Calculated volume per atom, density and formation energy for crystals of space group R-3m that contain iridium

This table gives calculated volume per atom, density and formation energy of 9 crystals of space group R-3m that contain iridium. The calculations were done with PET-MAD-S 1.6 in UPET. Mean atomic masses are taken from the formulas, not from the calculations.

| crystal | mean atomic mass (u) | volume per atom (Å³) | density (g/cm³) | formation energy (eV/atom) |
|---|---|---|---|---|
| IrRu | 146.6 | 13.904 | 17.514 | -0.006 |
| Al2PtIr | 110.3 | 13.989 | 13.095 | -0.998 |
| GaIr | 131.0 | 14.274 | 15.236 | -0.396 |
| PdIr | 149.3 | 14.511 | 17.087 | 0.031 |
| PtIr | 193.7 | 14.767 | 21.776 | 0.084 |
| Sc4Zn2CuIr | 70.8 | 17.543 | 6.701 | -0.584 |
| Lu4Zn2CuIr | 135.8 | 19.475 | 11.579 | -0.562 |
| Y4Zn2CuIr | 92.8 | 21.278 | 7.240 | -0.523 |
| In4AuIr | 141.4 | 22.538 | 10.419 | -0.324 |

No crystal in the table exceeds the density of PtIr, 21.776 g/cm³, and none falls below that of Sc4Zn2CuIr, 6.701 g/cm³. In general, the density increases with the mean atomic mass, though not in every case. Compare In4AuIr and Al2PtIr. With 141.4 u, the mean atomic mass of In4AuIr is higher than the 110.3 u of Al2PtIr, yet its density, 10.419 g/cm³, is lower than 13.095 g/cm³. Volume per atom explains why In4AuIr is less dense than Al2PtIr despite its heavier atoms: 22.538 Å³ for In4AuIr against 13.989 Å³ for Al2PtIr. Density equals mean atomic mass over volume per atom, so the volume difference decides the comparison. The 3 crystals that contain copper have a mean density of 8.507 g/cm³, the others one of 15.854 g/cm³.